In this section we compare 7 films that contain oxygen. With PBEsol in Quantum ESPRESSO, we calculate their mean nearest-neighbour distance, ionisation energy and band gap, which the table lists.

```json
[
  {"crystal": "BeO(001)", "crystal structure": "P4_2/mnm", "film": "8.1 Å", "mean nearest-neighbour distance (Å)": 1.578, "ionisation energy (eV)": 7.05, "band gap (eV)": 5.46},
  {"crystal": "SiO2(110)", "crystal structure": "C222_1", "film": "4.3 Å", "mean nearest-neighbour distance (Å)": 1.632, "ionisation energy (eV)": 8.37, "band gap (eV)": 5.55},
  {"crystal": "TiSiO4(001)", "crystal structure": "P2/c", "film": "6.7 Å", "mean nearest-neighbour distance (Å)": 1.794, "ionisation energy (eV)": 6.00, "band gap (eV)": 1.72},
  {"crystal": "TiO2(001)", "crystal structure": "I4_1/amd", "film": "19.1 Å", "mean nearest-neighbour distance (Å)": 1.928, "ionisation energy (eV)": 6.24, "band gap (eV)": 1.39},
  {"crystal": "ZrHfO4(100)", "crystal structure": "Pmmn", "film": "5.4 Å", "mean nearest-neighbour distance (Å)": 2.067, "ionisation energy (eV)": 4.69, "band gap (eV)": 2.54},
  {"crystal": "Bi2O3(001)", "crystal structure": "Pccn", "film": "11.2 Å", "mean nearest-neighbour distance (Å)": 2.127, "ionisation energy (eV)": 5.61, "band gap (eV)": 1.68},
  {"crystal": "SrCaPdO3(001)", "crystal structure": "–", "film": "13 Å, Ca at the surface", "mean nearest-neighbour distance (Å)": 2.142, "ionisation energy (eV)": 3.66, "band gap (eV)": 0.46}
]
```

- The mean nearest-neighbour distance and the band gap mostly move in opposite directions: a larger mean nearest-neighbour distance usually comes with a smaller band gap.
- Compared with BeO(001), SiO2(110) goes against the trend. It has a larger mean nearest-neighbour distance, 1.632 Å instead of 1.578 Å, and still its band gap of 5.55 eV is larger than the 5.46 eV of BeO(001).
- SiO2(110) has the largest band gap in the table (5.55 eV), and SrCaPdO3(001) has the smallest band gap (0.46 eV).